Table of defect formation energy and outward shift of the neighbours for point defects in crystals that contain phosphorus

The values of defect formation energy and outward shift of the neighbours in this table are calculated, not measured. They come from SevenNet-0 runs in SevenNet 0.13.0 for 7 point defects in crystals that contain phosphorus.

| crystal | crystal structure | defect | defect formation energy (eV) | mean outward shift of neighbours (Å) |
|---|---|---|---|---|
| Al2AsP | R3m | As vacancy, +1.2% biaxial strain in the (0001) plane, cell of 51 atoms | 3.4 | −0.4 |
| Al4Sb2AsP | R3m | Sb vacancy (site 1 of 2), cell of 31 atoms | 2.0 | −0.4 |
| Nb2W2AsP3 | Fmm2 | W-on-Nb antisite, cell of 24 atoms | 1.0 | −0.1 |
| BeCdSi2P4 | I-4 | Be vacancy, cell of 31 atoms | 1.8 | −0.1 |
| Al3B2AsP4 | R3m | B-on-Al antisite (site 3 of 3), cell of 40 atoms | 0.4 | −0.3 |
| TaNb6P7 | P-6m2 | P vacancy (site 4 of 4), cell of 41 atoms | 2.8 | 0.0 |
| AlGaPt10P2 | Pmmm | P vacancy, cell of 27 atoms | 2.2 | −0.1 |

The highest defect formation energy here is 3.4 eV, for the As vacancy in Al2AsP. The lowest is 0.4 eV, for the B-on-Al antisite in Al3B2AsP4. These data show no clear trend of outward shift of the neighbours with defect formation energy. Each defect is neutral. The pure elements serve as the source and sink of atoms in the energies.